## Crystals of space group R-3: band gap, mean nearest-neighbour distance and density

For this report I calculated the band gap, mean nearest-neighbour distance and density of 15 crystals of space group R-3, using r2SCAN+D3(BJ) in VASP, and the results are gathered in the table below.

| crystal | band gap (eV) | mean nearest-neighbour distance (Å) | density (g/cm³) |
|---|---|---|---|
| Ge2H2O3 | 4.89 | 1.6108 | 3.6 |
| MgGeH6 | 1.03 | 1.6936 | 2.4 |
| AlCl3 | 6.12 | 2.3167 | 2.5 |
| Se | 1.46 | 2.3674 | 4.8 |
| Ni2PtSe6 | 0.00 | 2.4011 | 7.7 |
| PI3 | 2.15 | 2.4896 | 4.3 |
| CrSiTe3 | 0.61 | 2.5199 | 5.6 |
| VSn2Se6 | 0.00 | 2.5508 | 5.8 |
| CrGeTe3 | 0.54 | 2.5834 | 6.0 |
| SiSbTe3 | 0.74 | 2.5926 | 5.5 |
| SbBr3 | 2.89 | 2.6211 | 4.2 |
| InGeTe3 | 0.87 | 2.6303 | 6.0 |
| AsI3 | 2.36 | 2.6694 | 4.9 |
| SbI3 | 2.28 | 3.0016 | 5.0 |
| BiI3 | 2.75 | 3.0838 | 5.6 |

Looking at the density, the two ends of the range are Ni2PtSe6 at 7.7 g/cm³ and MgGeH6 at 2.4 g/cm³. There is a general tendency for the band gap to be smaller where the density is higher. One exception concerns BiI3 and MgGeH6. The density is higher for BiI3 (5.6 g/cm³) than for MgGeH6 (2.4 g/cm³), while the band gap of BiI3, at 2.75 eV, is larger than that of MgGeH6, at 1.03 eV.